Calculated minimum direct gap and mean nearest-neighbour distance for 12 films that contain selenium (r2SCAN+D3(BJ)-ATM, the unnamed code).

```
crystal               crystal structure                     film  minimum direct gap (eV)  mean nearest-neighbour distance (Å)
Nb2Se3(010)                      P2_1/m                    5.2 Å                    0.356                               2.5215
InAgSe2(110)                      I-42d                    6.4 Å                    1.751                               2.5542
Na2Nb2SeO5(10-11)                     –   9 Å, Se at the surface                    2.865                               2.0287
Zr5Si5Se4O16(001)                     –  13 Å, Se at the surface                    1.005                               1.8099
Bi2SeO6(110)                       Ccce                   10.7 Å                    3.198                               1.8861
In2AgAsSe2(100)                   I-4m2                    4.3 Å                    0.588                               2.5449
SrAlGaSe4(100)                   P4/nbm                    7.7 Å                    2.961                               2.5067
Rb2Se(110)                 antifluorite                   11.5 Å                    2.101                               3.3931
Sr3Ca3Ti6Se4O14(100)                  –   8 Å, Se at the surface                    1.185                               2.0863
AlCuSe2(110)                      I-42d                    8.0 Å                    1.966                               2.3471
CuBSe2(110)                       I-42d                    7.4 Å                    1.362                               2.1019
RuPSe(010)                       P2_1/c                    5.9 Å                    0.435                               2.3064
```

In this table the mean nearest-neighbour distance and the minimum direct gap show no clear relation. Bi2SeO6(110) has the largest minimum direct gap, at 3.198 eV. Nb2Se3(010) has the smallest, at 0.356 eV.